The calculations used PET-OMat-S in UPET 0.3.1 and cover 11 crystals that contain nickel. For each, the table gives the maximum zone-centre phonon frequency without LO shift, elastic constant C12 and elastic constant C11.

```
crystal             max. phonon at Γ, no LO shift (cm⁻¹)  C12 (GPa)  C11 (GPa)
Ti4Ni7Ge6 (Im-3m)                                 279.15      114.5     231.42
TiCoNiSi3 (R3m)                                   339.19      124.5     230.42
Zn2NiPd (P4/mmm)                                  214.55      154.8     129.88
In4NiCu7 (P-3m1)                                  190.17       89.8     170.23
NiPtSi (P3m1)                                     363.96      157.1     286.74
NiMo3 (Cu3Au type)                                246.31      214.0     228.33
Co2NiIrAs2 (P-62m)                                295.18      219.2     225.79
Ni6SiS2 (I4mm)                                    441.63      119.8     209.05
AlCoNi2 (R-3m)                                    351.24      119.3     273.12
Al3CoNiPt (P4mm)                                  343.91      121.7     235.15
MnFeNi3Pt3 (P-4m2)                                245.88      148.0     248.73
```

Of all crystals listed, Co2NiIrAs2 has the highest elastic constant C12 (219.2 GPa), while In4NiCu7 has the lowest elastic constant C12 (89.8 GPa). No consistent trend connects the elastic constant C12 with the elastic constant C11 in this table.